# Table of outward shift of the neighbours, maximum shift of a host atom and gap between filled and empty levels for point defects in crystals that contain tungsten

We calculated the outward shift of the neighbours, maximum shift of a host atom and gap between filled and empty levels of 7 point defects in crystals that contain tungsten with GFN1-xTB as implemented in tblite 0.8.0, and the values are collected in the table.

| crystal | crystal structure | defect | mean outward shift of neighbours (Å) | max. shift of a host atom (Å) | gap between filled and empty levels (eV) |
|---|---|---|---|---|---|
| W2Mo2Se7S | Cm | S-on-Se antisite (site 5 of 7), cell of 24 atoms | -0.019 | 0.02 | 1.136 |
| W4Se5S3 | Cm | S vacancy (site 3 of 3), cell of 23 atoms | -0.063 | 0.11 | 0.234 |
| W4MoSe5S5 | Cm | Se-on-S antisite (site 4 of 5), cell of 30 atoms | 0.003 | 0.04 | 1.426 |
| W3MoSe6S2 | P3m1 | S-on-Se antisite (site 3 of 6), cell of 36 atoms | -0.033 | 0.04 | 0.969 |
| WSeS | P-3m1 | Se vacancy, cell of 23 atoms | -0.073 | 0.10 | 0.244 |
| WMo3Se8 | P-6m2 | Se vacancy (site 3 of 4), cell of 35 atoms | -0.201 | 0.26 | 0.431 |
| WMoSe2S2 | P-6m2 | Mo vacancy, −1.5% biaxial strain in the (0001) plane, cell of 23 atoms | -0.188 | 0.23 | 0.000 |

A tendency was seen for the outward shift of the neighbours to be smaller in crystals with a larger maximum shift of a host atom. Compared with the Se vacancy in WSeS, the S vacancy in W4Se5S3 had a larger maximum shift of a host atom (0.11 Å against 0.10 Å) but a larger outward shift of the neighbours (-0.063 Å against -0.073 Å), contrary to the trend.